Crystals that contain sodium: maximum zone-centre phonon frequency without LO shift, minimum optical phonon frequency and mean nearest-neighbour distance

The table lists the maximum zone-centre phonon frequency without LO shift, minimum optical phonon frequency and mean nearest-neighbour distance of 14 crystals that contain sodium, calculated with SevenNet-l3i5 in SevenNet. One column is not a calculated result: the mean atomic mass, which is fixed by the formula.

```
crystal,mean atomic mass (u),"max. phonon at Γ, no LO shift (cm⁻¹)",min. optical phonon at Γ (cm⁻¹),mean nearest-neighbour distance (Å)
NaO (Immm),19,780.37,154.63,1.958
Na2LiNbO4 (P-6m2),26,763.23,-94.50,2.069
NaZr2BiO6 (Pmm2),51,733.59,-51.69,2.125
NaNbO3 (Amm2),33,629.51,49.23,2.028
Na3LiS4 (P-6m2),26,435.29,-43.80,2.492
Na2Mg2SiSe (Pmm2),34,388.99,-46.07,2.776
Na3AsS4 (P-42_1c),34,383.43,15.51,2.470
NaLiS2 (P6_3/mmc),24,372.99,43.07,2.495
Na2OsS4 (P-62m),52,359.56,-33.54,2.504
Na6GeO (P-6m2),28,261.81,-205.40,2.692
NaAs (P4/mmm),49,197.44,131.00,3.003
Na2Ge2Br3Cl3 (P-4m2),54,184.45,-155.69,2.864
Na2Se (antifluorite),42,164.59,146.54,2.964
Na2InSn (F-43m),70,134.64,44.98,3.284
```

Sorting by mean atomic mass does not bring the minimum optical phonon frequency into any recognisable order for this set.

Should the phonon table contain a negative frequency, read it as an imaginary frequency. The structure is then not stable in the form that was computed.